### Table of volume per atom and density for crystals of space group P4_2/mnm

Using UPET, I obtained the volume per atom and density of 12 crystals of space group P4_2/mnm at the PET-MAD-S 1.6 level. These calculated values are listed in the table. Unlike the other columns, the mean atomic mass is not a result of the calculations but is fixed by the formula.

```
crystal   volume per atom (Å³)  density (g/cm³)  mean atomic mass (u)
BeO                        7.1            2.928                    13
Li2TiF6                   10.5            3.081                    20
AlN                       10.8            3.145                    20
WO2                       11.0           10.866                    72
MgTa2O6                   11.4            7.828                    54
In2MoO6                   12.3            6.341                    47
Zn2C                      12.4            6.394                    48
MgO                       12.4            2.706                    20
ZrNi4As2                  13.1            8.595                    68
PdF2                      13.4            5.953                    48
ZnSe                      23.9            5.015                    72
MgTe                      35.3            3.574                    76
```

The volume per atom ranges from 7.1 Å³ for BeO to 35.3 Å³ for MgTe. On the whole, the mean atomic mass rises with the volume per atom: where the volume per atom is larger, the mean atomic mass is mostly higher too. An exception is PdF2: its volume per atom of 13.4 Å³ is larger than that of WO2 (11.0 Å³), but its mean atomic mass is lower, 48 u compared with 72 u. The comparison of MgO with MgTa2O6 runs against the tendency too: the volume per atom is larger for MgO (12.4 Å³) than for MgTa2O6 (11.4 Å³), but the mean atomic mass of MgO (20 u) is lower than the 54 u I calculate for MgTa2O6. The mean volume per atom is 19.7 Å³ among the 3 crystals that contain magnesium and 12.7 Å³ among those that do not. Although the volume per atom is almost equal for AlN (10.8 Å³) and WO2 (11.0 Å³), the mean atomic mass is 20 u for the former and 72 u for the latter.